Calculated mean nearest-neighbour distance, work function and band gap for films with (110) faces that contain nitrogen

Table lists 8 films with (110) faces that contain nitrogen with mean nearest-neighbour distance, work function and band gap, calculated with LDA in VASP.

| crystal | crystal structure | film | mean nearest-neighbour distance (Å) | work function (eV) | band gap (eV) |
|---|---|---|---|---|---|
| Ga3In2N5(110) | – | 8 Å, In at the surface | 1.946 | 4.947 | 0.00 |
| VN(110) | zinc blende | 4.6 Å | 1.832 | 4.643 | 0.00 |
| LaLuN2(110) | P4/mmm | 7.5 Å | 2.348 | 2.902 | 0.00 |
| CuAsN2(110) | I-42d | 9.6 Å | 1.828 | 5.484 | 0.00 |
| TiN(110) | rock salt | 5.9 Å | 1.985 | 3.614 | 0.00 |
| ZrN(110) | rock salt | 4.8 Å | 2.198 | 3.444 | 0.00 |
| Ga2SbN(110) | – | 9 Å, N at the surface | 2.168 | 5.008 | 0.00 |
| ScInN2(110) | P4/mmm | 6.8 Å | 2.211 | 4.115 | 0.00 |

The largest mean nearest-neighbour distance belongs to LaLuN2(110) (2.348 Å) and the smallest to CuAsN2(110) (1.828 Å). In most rows a larger mean nearest-neighbour distance goes with a smaller work function. Ga2SbN(110) and VN(110) go against the trend. Mean nearest-neighbour distance: 2.168 Å and 1.832 Å. Work function: 5.008 eV and 4.643 eV, so the work function of Ga2SbN(110) is larger.